Using VASP 6.6.1 at the r2SCAN+rVV10 level, we obtained the minimum direct gap, volume per atom and longitudinal speed of sound of 12 crystals of three elements, as listed below. The column of mean atomic masses follows from the composition alone and required no calculation.

| crystal | structure | mean atomic mass (u) | minimum direct gap (eV) | volume per atom (Å³) | longitudinal speed of sound (km/s) |
|---|---|---|---|---|---|
| KNbO3 | cubic perovskite | 36.00 | 2.631 | 12.68 | 8.9 |
| Al3AsP2 | P3m1 | 36.30 | 2.861 | 21.14 | 7.3 |
| KTaO3 | cubic perovskite | 53.61 | 3.245 | 12.68 | 7.5 |
| BaZrO3 | cubic perovskite | 55.31 | 3.920 | 14.86 | 7.1 |
| Ga3AsP2 | P3m1 | 57.67 | 1.720 | 20.88 | 5.9 |
| LaOF | half-Heusler | 57.97 | 5.403 | 15.60 | 5.8 |
| Ca3BiN | Pm-3m | 68.64 | 0.696 | 23.29 | 5.2 |
| In3AsP2 | P3m1 | 80.22 | 0.648 | 26.34 | 4.7 |
| SiGeSn2 | P-4m2 | 84.53 | 0.346 | 27.79 | 4.8 |
| InAuO2 | R-3m | 85.95 | 1.352 | 14.66 | 4.4 |
| KMnBi | P4/nmm | 101.01 | 0.935 | 30.60 | 2.9 |
| Au4BrN | P-43m | 146.97 | 1.248 | 22.43 | 2.7 |

Crystals with a higher longitudinal speed of sound tend to have a lower mean atomic mass. One departure from this trend involves KTaO3 and Al3AsP2: although the longitudinal speed of sound of KTaO3 is higher (7.5 km/s versus 7.3 km/s), its mean atomic mass, 53.61 u, is higher than that of Al3AsP2, 36.30 u. Among the crystals listed, the highest longitudinal speed of sound is found for KNbO3, at 8.9 km/s, while Au4BrN has the lowest, at 2.7 km/s. A steady fall of the longitudinal speed of sound is seen when one element is replaced by the next heavier one of its group: Al3AsP2 7.3 km/s, Ga3AsP2 5.9 km/s, In3AsP2 4.7 km/s. A mean longitudinal speed of sound of 6.7 km/s is found for the 5 crystals that contain oxygen, and one of 4.8 km/s for all others.